For 15 crystals of space group P-3m1, the volume per atom, density of states near the Fermi level and density were calculated at the AM05 level in VASP. The results are tabulated below. No calculation was needed for the mean atomic mass, which followed from the formula.

| crystal | volume per atom (Å³) | DOS within 0.2 eV of the Fermi level (states/eV per atom) | mean atomic mass (u) | density (g/cm³) |
|---|---|---|---|---|
| HfRu2N3 | 9.899 | 0.597 | 70.4 | 11.8 |
| HfMo2N3 | 10.273 | 0.491 | 68.7 | 11.1 |
| HfW2C3 | 10.711 | 0.440 | 97.0 | 15.0 |
| TiNb2N3 | 10.052 | 0.434 | 45.9 | 7.6 |
| WMoN2 | 9.823 | 0.428 | 77.0 | 13.0 |
| HfV2C3 | 9.836 | 0.385 | 52.7 | 8.9 |
| NbMoN2 | 10.120 | 0.382 | 54.2 | 8.9 |
| TaMoN2 | 10.148 | 0.382 | 76.2 | 12.5 |
| Ga3Cu2 | 14.842 | 0.378 | 67.3 | 7.5 |
| Zr2NbN3 | 11.375 | 0.373 | 52.9 | 7.7 |
| HfTa2N3 | 10.684 | 0.352 | 97.1 | 15.1 |
| Sc3Ge2Cl | 20.537 | 0.310 | 52.6 | 4.3 |
| HfNb2C3 | 11.433 | 0.300 | 66.7 | 9.7 |
| HfTa2C3 | 11.275 | 0.272 | 96.1 | 14.1 |
| TaNbN2 | 10.677 | 0.266 | 75.5 | 11.7 |

The highest density in the table belonged to HfTa2N3, at 15.1 g/cm³, and the lowest to Sc3Ge2Cl, at 4.3 g/cm³. A higher mean atomic mass mostly went together with a higher density. Against the tendency, Ga3Cu2 shows a higher mean atomic mass than HfV2C3 (67.3 u vs. 52.7 u), while its density is lower (7.5 g/cm³ vs. 8.9 g/cm³). Ga3Cu2 was the less dense of the two even though its atoms were heavier. Each atom took up more room, 14.842 Å³ against 9.836 Å³ for HfV2C3, and since density is mean atomic mass over volume per atom, this accounted for the difference. HfV2C3 and Sc3Ge2Cl had nearly the same mean atomic mass (52.7 u and 52.6 u) but clearly different density: 8.9 g/cm³ against 4.3 g/cm³.